# Computed lattice parameter c, density of states near the Fermi level, Fermi velocity and maximum zone-centre phonon frequency without LO shift: crystals of the CdI2 type that contain tellurium

Each row of the table below is one of 8 crystals of the CdI2 type that contain tellurium. The columns give the lattice parameter c, density of states near the Fermi level, Fermi velocity and maximum zone-centre phonon frequency without LO shift, which we calculated with PBE+D3(BJ) in GPAW 26.7.0.

| crystal | c (Å) | DOS within 0.2 eV of the Fermi level (states/eV per atom) | mean Fermi velocity (×10⁵ m/s) | max. phonon at Γ, no LO shift (cm⁻¹) |
|---|---|---|---|---|
| PtTe2 | 5.06 | 0.42 | 5.97 | 170.4 |
| IrTe2 | 5.27 | 0.57 | 6.10 | 177.6 |
| PdTe2 | 5.03 | 0.48 | 6.82 | 183.2 |
| HfTe2 | 6.54 | 0.30 | 5.17 | 186.4 |
| RhTe2 | 5.25 | 0.54 | 6.66 | 195.5 |
| ZrTe2 | 6.52 | 0.34 | 5.35 | 223.1 |
| TiTe2 | 6.35 | 0.47 | 4.55 | 281.5 |
| VTe2 | 6.33 | 0.67 | 3.22 | 291.5 |

Next we compared the maximum zone-centre phonon frequency without LO shift with the Fermi velocity. Crystals with a higher maximum zone-centre phonon frequency without LO shift mostly had a lower Fermi velocity, though not in every case. The trend breaks for PdTe2 and PtTe2. Although the maximum zone-centre phonon frequency without LO shift of PdTe2 is higher (183.2 cm⁻¹, compared with 170.4 cm⁻¹ for PtTe2), the Fermi velocity of PdTe2 is higher (6.82 ×10⁵ m/s, compared with 5.97 ×10⁵ m/s). The maximum zone-centre phonon frequency without LO shift alone did not fix the Fermi velocity. For example, PdTe2 (183.2 cm⁻¹) and HfTe2 (186.4 cm⁻¹) were very close in maximum zone-centre phonon frequency without LO shift, but their Fermi velocity values, 6.82 ×10⁵ m/s and 5.17 ×10⁵ m/s, were clearly apart.